# A worked example: change in volume per atom and distance to the site's neighbours in point defects in crystals that contain molybdenum

Here we look at 15 point defects in crystals that contain molybdenum. For each one, the change in volume per atom and distance to the site's neighbours were computed with rev-vdW-DF2, using VASP 6.6.1, and the results are collected in the table.

| crystal | crystal structure | defect | change in volume (%) | mean distance to neighbours (Å) |
|---|---|---|---|---|
| NbMoTeSe3 | P3m1 | S-doped, cell of 24 atoms | −0.8 | 2.4436 |
| Mo2Te3Se | Pmm2 | Br-doped, cell of 24 atoms | −0.7 | 2.6121 |
| WMo3Se8 | Pmm2 | Nb-doped, cell of 24 atoms | 0.2 | 2.5713 |
| Mo4Te7Se | Pm | 12.5% Al | 0.5 | 2.8643 |
| VMo3Te6S2 | Pmm2 | 16.7% Bi | 0.7 | 2.9035 |
| W3MoTe4S4 | P3m1 | 25% Bi | 0.3 | 2.9683 |
| WMoSe2S2 | P-6m2 | Sb-doped, cell of 24 atoms | 1.6 | 2.7862 |
| WMoSe3S | P3m1 | Br-doped, cell of 36 atoms | −0.3 | 2.6496 |
| Mo4Se3S5 | P3m1 | 25% Fe | −2.1 | 2.3369 |
| TaMoSe2S2 | P-6m2 | Nb-doped, cell of 24 atoms | 0.0 | 2.4790 |
| WMo3S8 | Imm2 | Bi-doped, cell of 24 atoms | 5.3 | 2.6332 |
| WMoTeSe3 | P3m1 | 25% Sb | −0.6 | 2.8632 |
| WMo3Te4S4 | Pm | Sb-doped, cell of 24 atoms | 4.0 | 2.8012 |
| Mo4Se7S | R3m | As-doped, cell of 24 atoms | −1.7 | 2.5387 |
| WMoS4 | P-6m2 | N-doped, −1% biaxial strain in the (0001) plane, cell of 24 atoms | −0.9 | 1.9959 |

Sort the rows by change in volume per atom and the distance to the site's neighbours mostly climbs along with it, so a larger change in volume per atom usually means a larger distance to the site's neighbours. Bi-doped WMo3S8 and W3MoTe4S4 with 25% Bi run against this tendency. Bi-doped WMo3S8 has the larger change in volume per atom of the two (5.3 % and 0.3 %), while its distance to the site's neighbours is smaller (2.6332 Å and 2.9683 Å). Nb-doped WMo3Se8 and WMoTeSe3 with 25% Sb break the trend as well: Nb-doped WMo3Se8 has the larger change in volume per atom (0.2 % against −0.6 %), yet its distance to the site's neighbours of 2.5713 Å is smaller than the 2.8632 Å of WMoTeSe3 with 25% Sb. Scanning the distance to the site's neighbours column, you will find the largest value for W3MoTe4S4 with 25% Bi, at 2.9683 Å, and the smallest for N-doped WMoS4, at 1.9959 Å. A mean distance to the site's neighbours of 2.7795 Å for the 7 crystals that contain tellurium stands against 2.4989 Å for all the others.